**The work function and density of states near the Fermi level of films with (101) faces**

Using SIESTA at the WC level, we obtain the work function and density of states near the Fermi level for 9 films with (101) faces. The table below summarizes them. All structures enter these calculations after a prior relaxation with PBEsol.

| crystal | crystal structure | film | work function (eV) | DOS within 0.2 eV of the Fermi level (states/eV per atom) |
|---|---|---|---|---|
| CoNiSi4(101) | P4/mmm | 12.3 Å | 4.89 | 0.260 |
| MgTi3Pd2(101) | – | 12 Å, Mg at the surface | 2.87 | 0.878 |
| BaCo2As2(101) | I4/mmm | 11.1 Å | 3.73 | 0.852 |
| LaCo2As2(101) | I4/mmm | 7.5 Å | 4.25 | 0.758 |
| FeBi2(101) | I4/mcm | 10.9 Å | 3.93 | 0.921 |
| SrCo2P2(101) | I4/mmm | 7.1 Å | 3.93 | 0.530 |
| Ti3Pd2Bi(101) | – | 12 Å, Bi at the surface | 4.26 | 0.792 |
| Ti2Pd(101) | – | 12 Å, Ti at the surface | 2.79 | 0.990 |
| HfTi3Pd2(101) | – | 12 Å, Hf at the surface | 2.92 | 0.887 |

The density of states near the Fermi level spans a range from 0.260 states/eV per atom for CoNiSi4(101) to 0.990 states/eV per atom for Ti2Pd(101). A higher density of states near the Fermi level tends to go with a smaller work function in this table.

FeBi2(101) and MgTi3Pd2(101) depart from the trend. With a density of states near the Fermi level of 0.921 states/eV per atom, FeBi2(101) exceeds MgTi3Pd2(101) (0.878 states/eV per atom), yet the work function of FeBi2(101), 3.93 eV, is larger than that of MgTi3Pd2(101), 2.87 eV. Ti3Pd2Bi(101) and SrCo2P2(101) form a further exception. Ti3Pd2Bi(101) has the higher density of states near the Fermi level (0.792 states/eV per atom against 0.530 states/eV per atom), but its work function of 4.26 eV is larger than the 3.93 eV of SrCo2P2(101).